For 10 crystals that contain silicon, the longitudinal speed of sound and basal-plane product of resistivity and mean free path were calculated with PBEsol using VASP, and the table gives the results.

```
crystal,structure,longitudinal speed of sound (km/s),basal-plane product of resistivity and mean free path (×10⁻¹⁶ Ω m²)
HfWSi,P3m1,4.17,15.220
LaSi2,I4_1/amd,5.19,12.340
HfNi2Si2,I4/mmm,5.89,11.781
LiAlSi,P4/nmm,6.23,33.380
TaNiSi4,R-3m,6.25,12.840
ZrRu2Si2,I4/mmm,6.46,15.479
ZrNi2Si2,I4/mmm,6.80,11.451
Al2Ru3Si,P-3m1,7.03,7.899
ZrFe2Si2,I4/mmm,7.11,12.520
MoSi2,I4/mmm,8.64,59.041
```

The longitudinal speed of sound ranges from 4.17 km/s for HfWSi to 8.64 km/s for MoSi2. In this table, the longitudinal speed of sound and the basal-plane product of resistivity and mean free path show no clear relation.